### Crystals of space group P-3m1 and their bulk modulus, volume per atom and Poisson's ratio

This table collects bulk modulus, volume per atom and Poisson's ratio for 10 crystals of space group P-3m1, each calculated with r2SCAN in the unnamed code.

```json
[
  {"crystal": "Pb3Te2S", "bulk modulus (GPa)": 46, "volume per atom (Å³)": 31.903, "Poisson's ratio": 0.256},
  {"crystal": "BaCaLi2Bi2", "bulk modulus (GPa)": 32, "volume per atom (Å³)": 29.462, "Poisson's ratio": 0.183},
  {"crystal": "AlIn2Sb3", "bulk modulus (GPa)": 58, "volume per atom (Å³)": 26.632, "Poisson's ratio": 0.371},
  {"crystal": "Rb2PdC2", "bulk modulus (GPa)": 34, "volume per atom (Å³)": 26.455, "Poisson's ratio": 0.318},
  {"crystal": "Mg3Sb2", "bulk modulus (GPa)": 46, "volume per atom (Å³)": 26.180, "Poisson's ratio": 0.318},
  {"crystal": "MgCdSe2", "bulk modulus (GPa)": 67, "volume per atom (Å³)": 21.950, "Poisson's ratio": 0.347},
  {"crystal": "W5Mo4", "bulk modulus (GPa)": 299, "volume per atom (Å³)": 15.778, "Poisson's ratio": 0.290},
  {"crystal": "LaLuAl2O6", "bulk modulus (GPa)": 176, "volume per atom (Å³)": 12.375, "Poisson's ratio": 0.330},
  {"crystal": "ZrTiC2", "bulk modulus (GPa)": 241, "volume per atom (Å³)": 11.623, "Poisson's ratio": 0.211},
  {"crystal": "Al2InN3", "bulk modulus (GPa)": 239, "volume per atom (Å³)": 9.689, "Poisson's ratio": 0.226}
]
```

The Poisson's ratio and the volume per atom of these crystals vary independently, as far as the table shows. Of all entries, AlIn2Sb3 has the highest Poisson's ratio (0.371) and BaCaLi2Bi2 the lowest (0.183).